**Point defects in crystals that contain lead and their calculated gap between filled and empty levels and maximum atomic spin moment**

The table below lists the gap between filled and empty levels and maximum atomic spin moment of 6 point defects in crystals that contain lead, all calculated with r2SCAN+rVV10 in VASP.

| crystal | crystal structure | defect | gap between filled and empty levels (eV) | max. spin moment of an atom (μB) |
|---|---|---|---|---|
| PbC2O4 | P-1 | N-doped, cell of 28 atoms | 1.11 | 0.3 |
| ZnPbS2 | R3m | As-doped, cell of 28 atoms | 0.00 | 0.3 |
| PbI2 | P3m1 | Te-doped, cell of 36 atoms | 0.03 | 0.3 |
| PbO | P4/nmm | In-doped, cell of 32 atoms | 0.89 | 0.3 |
| HgPbS2 | R3m | Au-doped, cell of 28 atoms | 0.00 | 0.2 |
| PbBr2 | P3m1 | Br vacancy (site 2 of 6), cell of 35 atoms | 0.39 | 0.1 |

Within this table, the gap between filled and empty levels and the maximum atomic spin moment show no clear relation to each other.